Each row of the table is one of 6 crystals of two elements. The columns give formation energy, band gap and volume per atom, calculated with r2SCAN+rVV10 and the unnamed program.

```
crystal            formation energy (eV/atom)  band gap (eV)  volume per atom (Å³)
CdS (rock salt)                         -0.75            0.7                 20.02
PbSe (Cmcm)                             -0.63            1.2                 28.41
CsH (rock salt)                         -0.29            2.5                 31.08
SrO (zinc blende)                       -2.80            2.8                 21.55
CaO (CsCl type)                         -2.82            3.2                 12.10
BeI2 (Ibam)                             -0.64            4.2                 33.99
```

The highest formation energy in the table belongs to CsH, at -0.29 eV/atom. The lowest belongs to CaO, at -2.82 eV/atom. Compare any two crystals in the table. In most cases, the one with the higher formation energy also has the larger volume per atom. CdS and SrO run against this tendency. Although CdS has the higher formation energy (-0.75 eV/atom, compared with -2.80 eV/atom for SrO), its volume per atom of 20.02 Å³ is smaller than the 21.55 Å³ of SrO. The formation energy hardly separates SrO from CaO: -2.80 eV/atom against -2.82 eV/atom. The volume per atom separates them clearly: 21.55 Å³ against 12.10 Å³.